### Point defects in crystals that contain hafnium, maximum shift of a host atom, outward shift of the neighbours and density of states near the Fermi level

The maximum shift of a host atom, outward shift of the neighbours and density of states near the Fermi level in this table come from PBE calculations in Quantum ESPRESSO 7.5 and cover 10 point defects in crystals that contain hafnium.

| crystal | crystal structure | defect | max. shift of a host atom (Å) | mean outward shift of neighbours (Å) | DOS within 0.4 eV of the Fermi level (states/eV per atom) |
|---|---|---|---|---|---|
| Hf3TiN4 | Pm-3m | Ti vacancy, cell of 31 atoms | 0.103 | 0.10 | 0.357 |
| HfTi3N4 | R-3m | Hf vacancy, cell of 31 atoms | 0.085 | 0.06 | 0.363 |
| Zr3HfCN3 | R3m | Zr vacancy (site 2 of 3), cell of 31 atoms | 0.114 | 0.09 | 0.256 |
| ZrHf3N4 | Pm-3m | Zr-on-Hf antisite, cell of 32 atoms | 0.037 | 0.04 | 0.306 |
| HfTi2NbN4 | P3m1 | Nb vacancy, cell of 31 atoms | 0.092 | 0.07 | 0.372 |
| HfIrRu2O8 | Pmmm | O vacancy (next to 2 Hf and 1 Ir), cell of 23 atoms | 0.303 | -0.10 | 0.601 |
| HfN | rock salt | Hf vacancy, cell of 31 atoms | 0.057 | 0.06 | 0.290 |
| Zr4Hf3Sn | Pmm2 | Zr-on-Hf antisite (site 3 of 3), cell of 32 atoms | 0.014 | 0.01 | 1.051 |
| HfC | I4/mmm | Hf vacancy, −0.8% biaxial strain in the (001) plane, cell of 31 atoms | 0.101 | 0.09 | 0.250 |
| Hf5CN4 | R-3m | Hf vacancy (site 3 of 3), cell of 29 atoms | 0.117 | 0.10 | 0.240 |

The highest density of states near the Fermi level in the table belongs to the Zr-on-Hf antisite in Zr4Hf3Sn (1.051 states/eV per atom), the lowest to the Hf vacancy in Hf5CN4 (0.240 states/eV per atom). Sorting by density of states near the Fermi level puts the crystals roughly, but not exactly, in order of falling outward shift of the neighbours. One case against the trend: for the Nb vacancy in HfTi2NbN4 the density of states near the Fermi level is 0.372 states/eV per atom and the outward shift of the neighbours is 0.07 Å, for the Zr-on-Hf antisite in ZrHf3N4 the density of states near the Fermi level is 0.306 states/eV per atom and the outward shift of the neighbours is 0.04 Å. The higher density of states near the Fermi level here comes with the larger outward shift of the neighbours. Averaged over the 7 crystals that contain nitrogen, the density of states near the Fermi level is 0.312 states/eV per atom, against 0.634 states/eV per atom for the rest.